Notes on films with (110) faces: surface energy and work function

This table lists the surface energy and work function of 16 films with (110) faces. All values were calculated with PBE in VASP 6.6.1.

| crystal | crystal structure | film | surface energy (J/m²) | work function (eV) |
|---|---|---|---|---|
| Cs2Ni3Se4(110) | Fmmm | 5.4 Å | 0.5 | 2.900 |
| TiN(110) | rock salt | 4.5 Å | 2.8 | 3.218 |
| ScCu(110) | CsCl type | 18.5 Å | 1.3 | 3.545 |
| LiPb(110) | CsCl type | 22.7 Å | 0.5 | 3.590 |
| CuSn4(110) | Ccce | 8.5 Å | 0.4 | 4.019 |
| LiGa2Ru(110) | Heusler | 8.6 Å | 0.9 | 4.244 |
| NbP(110) | I4_1md | 3.5 Å | 2.1 | 4.297 |
| Sn(110) | I4_1/amd | 12.6 Å | 0.5 | 4.320 |
| Cu(110) | fcc | 14.2 Å | 1.5 | 4.341 |
| AlCu3(110) | Fm-3m | 4.1 Å | 1.3 | 4.635 |
| ZnPt(110) | P4/mmm | 18.3 Å | 1.5 | 4.688 |
| PdSi(110) | P4/nmm | 9.6 Å | 0.7 | 4.814 |
| CoNiMo2(110) | Pmmm | 8.6 Å | 2.4 | 4.894 |
| MgHgS2(110) | P4/mmm | 10.9 Å | 0.2 | 4.973 |
| MoB4(110) | Immm | 10.2 Å | 2.0 | 5.033 |
| PdPt(110) | I4_1/amd | 5.6 Å | 1.8 | 5.213 |

Of all crystals here, PdPt(110) has the largest work function: 5.213 eV. Cs2Ni3Se4(110) has the smallest work function: 2.900 eV. The work function and the surface energy do not follow each other in any clear way in this set. Here is a pair with almost the same work function: MgHgS2(110) at 4.973 eV, MoB4(110) at 5.033 eV. The surface energy tells them apart. It is 0.2 J/m² for MgHgS2(110) and 2.0 J/m² for MoB4(110).